### The minimum optical phonon frequency, maximum zone-centre phonon frequency without LO shift, mean nearest-neighbour distance and density of crystals that contain carbon

What follows is a table of 9 crystals that contain carbon, each given with its minimum optical phonon frequency, maximum zone-centre phonon frequency without LO shift, mean nearest-neighbour distance and density. None of these figures was measured: they come from calculations with PET-OMat-S, carried out in UPET 0.3.1.

```
crystal      structure  min. optical phonon at Γ (cm⁻¹)  max. phonon at Γ, no LO shift (cm⁻¹)  mean nearest-neighbour distance (Å)  density (g/cm³)
NbAlC2             P-6                            25.42                                   654                                2.094            5.067
ZrSi5Ge4C2          Cm                            44.44                                   653                                2.141            4.071
GePb3C2           Imm2                            46.68                                   447                                2.416            8.541
Ta3Ga2Mo3C4       P3m1                            50.37                                   641                                2.259           10.906
Hf4Sn2CN         P-3m1                            52.64                                   592                                2.462           11.825
HfNbAl3C4        P-6m2                            56.67                                   819                                2.085            6.367
Sr2SiCO6           R32                            60.69                                  1349                                1.655            3.266
Fe3Co3Pb2C2      P-4m2                            76.54                                   647                                2.110           10.932
GeSiC2             R3m                           204.14                                   786                                1.914            4.577
```

The spread in density is bounded by Sr2SiCO6, at 3.266 g/cm³, and Hf4Sn2CN, at 11.825 g/cm³. A higher density usually goes along with a lower maximum zone-centre phonon frequency without LO shift, although the pattern is not strict. The tendency does not hold everywhere. For HfNbAl3C4, the density is 6.367 g/cm³, above the 4.071 g/cm³ of ZrSi5Ge4C2, but the maximum zone-centre phonon frequency without LO shift of HfNbAl3C4, 819 cm⁻¹, is higher than that of ZrSi5Ge4C2, 653 cm⁻¹. Also at odds with the trend are Fe3Co3Pb2C2 and GePb3C2. The density of Fe3Co3Pb2C2, 10.932 g/cm³, is higher than that of GePb3C2, 8.541 g/cm³, whereas the maximum zone-centre phonon frequency without LO shift of Fe3Co3Pb2C2, 647 cm⁻¹, is higher than the 447 cm⁻¹ found for GePb3C2. For the 3 members of the table that contain silicon, the mean density comes to 3.971 g/cm³. The other crystals reach a mean of 8.940 g/cm³.